The table below lists the minimum direct gaps of 12 crystals of space group Pm, as calculated with rSCAN in VASP 6.6.1. All structures had first been relaxed with PBE, and the calculations were then done on them. The mean atomic mass needs no calculation of this kind, since it follows from the formula alone. These calculations cannot tell us whether every crystal listed can be made in practice, and several exist only on paper.

```
crystal      minimum direct gap (eV)  mean atomic mass (u)
Al3InO6                        2.419                 29.18
Al2Ga6P7N                      1.043                 43.95
Zn3PbTeSe2S                    1.666                 90.12
AlGaIn2As4                     0.356                 78.25
AlGa2InSb4                     0.279                 96.04
Zn3HgTeSe2S                    0.199                 89.29
MgZn3TeSe2S                    1.041                 67.26
HfGe5N8                        2.030                 46.69
SiGe3SnPbN8                    0.962                 48.85
Sb2Te2Se                       0.437                115.54
Zn3GeTeSe2S                    1.705                 73.30
SiGeSnN4                       1.943                 39.35
```

By and large, the minimum direct gap falls as the mean atomic mass rises in this table, so that a higher mean atomic mass usually means a smaller minimum direct gap. Not every pair fits, however. For Zn3PbTeSe2S and SiGe3SnPbN8 the mean atomic mass is 90.12 u and 48.85 u, and the minimum direct gap is 1.666 eV and 0.962 eV, so the higher mean atomic mass here goes with the larger minimum direct gap. No crystal in the table exceeds Al3InO6 in minimum direct gap, which reaches 2.419 eV there, and none falls below Zn3HgTeSe2S, at 0.199 eV. If we separate the 3 crystals that contain gallium from the rest, we find a mean minimum direct gap of 0.559 eV for them and of 1.378 eV for the others.